Calculated values of minimum direct gap and mean nearest-neighbour distance are given below for 12 films with (11-20) faces that contain sulfur. All were obtained with r2SCAN in VASP.

```
crystal	crystal structure	film	minimum direct gap (eV)	mean nearest-neighbour distance (Å)
Zn2BeSeS2(11-20)	P3m1	7.5 Å	3.19	2.198
RbYS2(11-20)	R-3m	8.2 Å	2.89	2.806
NaYS2(11-20)	R-3m	8.0 Å	2.85	2.662
CdPbTeS(11-20)	R3m	6.3 Å	2.37	2.681
CsLuS2(11-20)	R-3m	6.0 Å	2.23	2.830
NaLuS2(11-20)	R-3m	5.8 Å	2.18	2.642
CdHgS2(11-20)	R3m	4.1 Å	1.93	2.466
ZnHgTeS(11-20)	P3m1	6.5 Å	1.76	2.407
CdPbSeS(11-20)	P3m1	4.1 Å	1.74	2.700
Sn2Pb3Se4S(11-20)	R3m	4.2 Å	1.57	2.752
Zr2HfS6(11-20)	P-3m1	7.0 Å	1.44	2.465
SnPb4Se3S2(11-20)	R-3m	8.5 Å	1.21	2.758
```

- Of the crystals listed, Zn2BeSeS2(11-20) has the largest minimum direct gap, at 3.19 eV, and SnPb4Se3S2(11-20) the smallest, at 1.21 eV.
- No clear relation between the mean nearest-neighbour distance and the minimum direct gap is found in this table.
- Among the 4 crystals that contain lead, the minimum direct gap averages 1.72 eV, against 2.31 eV among the others.